This table lists the density and density of states near the Fermi level of 11 crystals of space group P6_3/mmc, calculated with PBEsol in Quantum ESPRESSO. Mean atomic masses are derived from the formulas and do not depend on the calculations.

```
crystal  density (g/cm³)  mean atomic mass (u)  DOS within 0.2 eV of the Fermi level (states/eV per atom)
BaTaS3               6.1                 82.89                                                        0.3
Li2Sn                4.0                 44.20                                                        0.3
LaGaPb               8.6                138.61                                                        0.3
Zr2AlC               5.4                 55.36                                                        0.3
Li3Ni                2.4                 19.88                                                        0.3
In2Bi                8.7                146.21                                                        0.4
PtB                 15.5                102.95                                                        0.4
ScTe                 5.9                 86.28                                                        0.5
La2MgPb              7.0                127.33                                                        0.8
Y2In                 6.0                 97.54                                                        1.3
Ti3Ag                6.3                 62.87                                                        1.6
```

PtB shows the highest density in the set, 15.5 g/cm³, while Li3Ni shows the lowest, 2.4 g/cm³. As a tendency, the density is higher for crystals whose mean atomic mass is higher. One case that departs from this is LaGaPb, whose mean atomic mass of 138.61 u exceeds the 102.95 u of PtB, while its density of 8.6 g/cm³ is lower than the 15.5 g/cm³ of PtB. Density is the mean atomic mass divided by the volume per atom. For LaGaPb the volume per atom is 26.71 Å³ and for PtB it is 11.04 Å³, and this larger volume makes LaGaPb less dense than PtB despite its heavier atoms.